For 6 films that contain rhenium, the work function and density of states near the Fermi level were calculated with r2SCAN, using GPAW 26.7.0. The table collects the results. Before these calculations, all structures were relaxed with a different method, PBEsol.

```
crystal         crystal structure                     film  work function (eV)  DOS within 0.2 eV of the Fermi level (states/eV per atom)
CoReB(100)                   Pnma                   11.1 Å                5.33                                                      0.723
Re2SiGe(100)                 P2_1                    9.6 Å                4.53                                                      0.612
VReSi2Sn2(100)                  –   8 Å, Sn at the surface                4.85                                                      0.603
VReW(001)                       –  13 Å, Re at the surface                4.70                                                      0.559
VReSi4(100)                     –   8 Å, Si at the surface                4.54                                                      0.554
ReW4(0001)                   R-3m                   13.6 Å                4.01                                                      0.508
```

CoReB(100) has the highest density of states near the Fermi level in the table, 0.723 states/eV per atom, and ReW4(0001) has the lowest, at 0.508 states/eV per atom. In general, the work function is larger where the density of states near the Fermi level is higher, though not in every case. Compare Re2SiGe(100) with VReW(001): a higher density of states near the Fermi level for Re2SiGe(100) (0.612 states/eV per atom against 0.559 states/eV per atom) comes with a smaller work function (4.53 eV against 4.70 eV).